For 8 crystals of space group P6/mmm, the elastic constant C12, elastic constant C44, elastic constant C11 and mean nearest-neighbour distance were calculated with MACE-MPA-0 in MACE. The results are given below.

```
crystal   C12 (GPa)  C44 (GPa)  C11 (GPa)  mean nearest-neighbour distance (Å)
WO3            91.6         50     333.13                                 1.93
HoB2           44.4        133     396.52                                 2.14
CeYIr6B4      144.5        125     435.05                                 2.35
ZrNi6Si6      105.2         92     293.71                                 2.39
GaCo3Ge2      108.7         77     269.19                                 2.42
Cu2Mo         126.3         54     322.12                                 2.47
YGa2           39.6         57     175.49                                 2.69
YAg3Si2        74.0         33     135.85                                 2.77
```

The largest and smallest values of mean nearest-neighbour distance are found for YAg3Si2 (2.77 Å) and WO3 (1.93 Å) respectively. In general, a higher elastic constant C11 goes with a smaller mean nearest-neighbour distance in this table. One exception is CeYIr6B4 compared with WO3. Its elastic constant C11 of 435.05 GPa exceeds the 333.13 GPa of WO3, while its mean nearest-neighbour distance of 2.35 Å is larger than the 1.93 Å of WO3.